This table records the calculated longitudinal speed of sound, Poisson's ratio, elastic constant C12 and volume per atom for 8 crystals of the CsCl type. All calculations were done with r2SCAN in VASP 6.6.1.

| crystal | longitudinal speed of sound (km/s) | Poisson's ratio | C12 (GPa) | volume per atom (Å³) |
|---|---|---|---|---|
| CaHg | 3.1 | 0.2629 | 31.42 | 26.6 |
| RuGe | 5.6 | 0.3589 | 135.38 | 13.7 |
| CoSi | 7.0 | 0.3261 | 172.80 | 10.5 |
| CsI | 2.2 | 0.2460 | 6.24 | 49.1 |
| CaIn | 3.9 | 0.2396 | 30.77 | 28.4 |
| TiOs | 5.9 | 0.2698 | 147.82 | 14.7 |
| TiCo | 6.5 | 0.2690 | 104.00 | 13.3 |
| HfPt | 3.8 | 0.4129 | 180.91 | 18.1 |

The longitudinal speed of sound and the volume per atom mostly ran in opposite directions: crystals with a higher longitudinal speed of sound generally showed a smaller volume per atom. Against this tendency, CaIn had a higher longitudinal speed of sound than CaHg (3.9 km/s against 3.1 km/s) but a volume per atom that was larger (28.4 Å³ against 26.6 Å³).